Bismuth-doped crystals, calculated gap between filled and empty levels and maximum atomic spin moment

Table lists 8 bismuth-doped crystals with gap between filled and empty levels and maximum atomic spin moment, calculated with PBE in CP2K. Before the runs, all structures had been relaxed with PBEsol.

| crystal | crystal structure | defect | gap between filled and empty levels (eV) | max. spin moment of an atom (μB) |
|---|---|---|---|---|
| SiSnSe2S2 | C2 | Bi-doped, +3% biaxial strain in the (001) plane, cell of 30 atoms | 0.180 | 0.267 |
| TiSiO4 | F-43m | Bi-doped, cell of 24 atoms | 0.577 | 0.242 |
| ZrHfO4 | P2_1/m | Bi-doped, cell of 24 atoms | 0.000 | 0.246 |
| Cd2SeS | P3m1 | Bi-doped, cell of 36 atoms | 0.000 | 0.549 |
| HfSiGeSnO8 | Imm2 | Bi-doped, cell of 48 atoms | 0.000 | 0.208 |
| ZrO2 | P4_2/nmc | Bi-doped, cell of 24 atoms | 0.280 | 0.188 |
| SiGe2SnO8 | C2 | Bi-doped, cell of 24 atoms | 0.410 | 0.287 |
| Ba2GeTe2Se2 | P2_1/m | Bi-doped, cell of 28 atoms | 0.117 | 0.713 |

No clear relation between maximum atomic spin moment and gap between filled and empty levels in this table. 4 crystals contain silicon. Their mean gap between filled and empty levels is 0.292 eV, against 0.099 eV for the rest. Bi-doped TiSiO4 and Bi-doped ZrHfO4 match closely in maximum atomic spin moment (0.242 μB vs 0.246 μB) while differing in gap between filled and empty levels (0.577 eV vs 0.000 eV).